## Table of band gaps for crystals of three elements

For 9 crystals of three elements, I calculated the band gaps with HSEsol in VASP, and the results are in the table below. Before these calculations, I relaxed the structures with PBE. As for the mean atomic mass, that is taken from the formula rather than calculated.

```
crystal,mean atomic mass (u),band gap (eV)
ScAlO3 (R-3),24.0,6.2
TiGe2O6 (C2),32.1,5.8
GaAl3N4 (P3m1),25.8,4.5
Sr2MnO4 (I4/mmm),42.0,2.0
ScBi3O6 (P-3m1),76.8,1.8
InCuO2 (P6_3/mmc),52.6,1.5
ScPtSb (half-Heusler),120.6,0.9
TaSnS2 (P6_3/mmc),90.9,0.0
TaNbSe5 (Imma),95.5,0.0
```

Averaged over the 5 crystals that contain oxygen, the band gap comes to 3.5 eV. For the rest it is 1.4 eV. Broadly speaking, a crystal with a higher mean atomic mass has a smaller band gap, but the pattern is not strict. Against this, ScPtSb has a higher mean atomic mass than TaSnS2 (120.6 u against 90.9 u), while its band gap is larger: 0.9 eV against 0.0 eV.